Calculated band gap and effective electron mass of crystals of space group R3

The following table presents calculated values of the band gap and effective electron mass for 8 crystals of space group R3. The calculations were performed in VASP with r2SCAN. The calculations were performed on crystal structures that had first been relaxed with PBEsol. Whereas the other quantities were calculated, the mean atomic mass is fixed by the chemical formula. The present calculations say nothing about whether each crystal can be synthesised, and certain of them exist only on paper.

| crystal | band gap (eV) | electron mass (mₑ) | mean atomic mass (u) |
|---|---|---|---|
| Y3GaO6 | 4.9 | 0.5 | 43.2 |
| MgCdSn2O6 | 2.4 | 0.3 | 47.0 |
| Al3GaS6 | 2.3 | 0.6 | 34.3 |
| Al2Ga3Bi3O12 | 2.3 | 1.7 | 54.1 |
| NiSnBi2O6 | 2.2 | 0.9 | 69.1 |
| Li4TaNbVBiO12 | 2.0 | 1.7 | 37.7 |
| AlGaIn2S6 | 1.6 | 0.1 | 51.9 |
| TiRuBi2O6 | 0.5 | 0.3 | 66.3 |

The band gap does not appear to follow the effective electron mass in any consistent way across this set of crystals. A mean effective electron mass of 1.1 mₑ is found for the 4 crystals that contain bismuth, compared with 0.4 mₑ for the rest of the table.